For 14 crystals that contain sulfur, we calculated the minimum direct gaps with DSH, using VASP. The results are collected in the following table. The structures used here come from an earlier relaxation with r2SCAN. The mean atomic mass is taken from the formula of each crystal rather than from the calculations. Whether all of these crystals can be made is not something these calculations answer. A few of them are known only on paper.

| crystal | mean atomic mass (u) | minimum direct gap (eV) |
|---|---|---|
| MgZnS2 (R3m) | 38.45 | 4.386 |
| AgCSN (R3m) | 41.49 | 5.294 |
| CdS (wurtzite) | 72.23 | 2.586 |
| ZnS (P6_3mc) | 48.72 | 4.061 |
| CaSO4 (Cmcm) | 22.69 | 10.195 |
| AlAgS2 (P6_3/mmc) | 49.74 | 3.175 |
| AgHgSI (Pmma) | 116.86 | 2.725 |
| CdSO4 (Cmcm) | 34.74 | 7.582 |
| Mg5Se4S (Immm) | 46.95 | 3.072 |
| AlAgS2 (R-3m) | 49.74 | 3.319 |
| BeS (zinc blende) | 20.54 | 7.486 |
| La2S3 (P-3m1) | 74.80 | 3.509 |
| Al2Cu2TeS3 (C2) | 50.60 | 2.943 |
| Y2S3 (P-3m1) | 54.80 | 3.409 |

On the whole, a higher mean atomic mass tends to come with a smaller minimum direct gap. An exception: La2S3 has a mean atomic mass of 74.80 u and Mg5Se4S one of 46.95 u, so the mean atomic mass of La2S3 is higher. Even so, the minimum direct gap of La2S3 (3.509 eV) is larger than that of Mg5Se4S (3.072 eV). CaSO4 has the largest minimum direct gap of all entries (10.195 eV), while CdS has the smallest (2.586 eV).